Computed energy above the bulk and band gap of sheets that contain tungsten

Calculations with rev-vdW-DF2 in Quantum ESPRESSO gave energy above the bulk and band gap for 8 sheets that contain tungsten. The table collects the results.

```
crystal	form	energy above the bulk (J/m²)	band gap (eV)
WMoO6	3 layers	0.32	0.000
NbWS4	2 layers	0.43	0.000
Zr2TiWSe8	2 layers	0.41	0.000
WMo3O12	2 layers	0.29	1.167
W2Te3Se	single layer	0.36	1.189
W2TeSe3	single layer	0.35	1.448
WMoSeS3	single layer	0.37	1.745
W3Se2S4	single layer	0.37	1.805
```

- Compare WMo3O12 and W2Te3Se. Their band gap is almost equal: 1.167 eV and 1.189 eV. Their energy above the bulk is not: 0.29 J/m² and 0.36 J/m².
- Sorting the table by the band gap does not bring the energies above the bulk into any clear order.
- Crystals that contain selenium number 5. Their band gap averages 1.237 eV. The rest average 0.389 eV.